Crystals of two elements: calculated density of states near the Fermi level and net spin moment per atom

For this exercise we take 15 crystals of two elements and tabulate their density of states near the Fermi level and net spin moment per atom, values that were calculated with LDA using SIESTA. Only the mean atomic mass does not stem from the calculations, since the formula already determines it.

| crystal | structure | mean atomic mass (u) | DOS within 0.2 eV of the Fermi level (states/eV per atom) | net moment per atom (μB) |
|---|---|---|---|---|
| VO2 | fluorite | 27.6 | 0.627 | 0.3 |
| FePd | CsCl type | 81.1 | 1.510 | 1.7 |
| AlCo | Cm | 43.0 | 0.834 | 0.0 |
| MnAu2 | I4/mmm | 149.6 | 0.309 | 1.3 |
| Co3Pd | Pmm2 | 70.8 | 0.800 | 1.3 |
| ReTe2 | CdI2 type | 147.1 | 0.858 | 0.3 |
| FeO | rock salt | 35.9 | 0.725 | 2.0 |
| VO2 | P4_2/mnm | 27.6 | 0.619 | 0.3 |
| NiAu | P6/mmm | 127.8 | 1.110 | 0.2 |
| MnB2 | P6/mmm | 25.5 | 0.322 | 0.6 |
| MnAu | CsCl type | 126.0 | 0.712 | 2.0 |
| Co2Ir | CdI2 type | 103.4 | 1.414 | 0.9 |
| FeNi4 | Immm | 58.1 | 1.188 | 1.0 |
| VSe2 | rutile | 69.6 | 0.929 | 0.0 |
| Co5Re3 | Pmm2 | 106.7 | 1.116 | 0.5 |

In this set of crystals, knowing the net spin moment per atom tells us little about the mean atomic mass. Taking the 3 crystals that contain iron as one group, we find a mean net spin moment per atom of 1.6 μB, and for all other crystals 0.6 μB.